This table covers 8 films that contain nickel. The columns give density of states near the Fermi level and work function, calculated with rev-vdW-DF2 using VASP. The crystal structures were relaxed beforehand with r2SCAN.

| crystal | crystal structure | film | DOS within 0.2 eV of the Fermi level (states/eV per atom) | work function (eV) |
|---|---|---|---|---|
| NiGe(001) | Pnma | 11.5 Å | 0.5 | 4.656 |
| Ni2SiGe(001) | P2_1/m | 5.7 Å | 0.5 | 4.559 |
| NiIrSi4(11-20) | R-3m | 5.9 Å | 0.5 | 5.040 |
| Al4CoNiRu2(100) | I4/mmm | 10.4 Å | 0.6 | 5.006 |
| YAl3Ni(010) | Pnma | 4.0 Å | 1.0 | 3.973 |
| Ni4Mo(101) | I4/m | 11.9 Å | 1.0 | 5.005 |
| VNi2(100) | Immm | 7.5 Å | 1.1 | 4.686 |
| FeCo4Ni4(001) | I4/mmm | 6.9 Å | 1.4 | 4.985 |

In these data, the density of states near the Fermi level does not follow the work function in any clear way. For the work function, YAl3Ni(010) marks the low end of the table and NiIrSi4(11-20) the high end. Consider Al4CoNiRu2(100) and FeCo4Ni4(001). Their work function is almost equal, at 5.006 eV and 4.985 eV. Their density of states near the Fermi level is not, at 0.6 states/eV per atom and 1.4 states/eV per atom.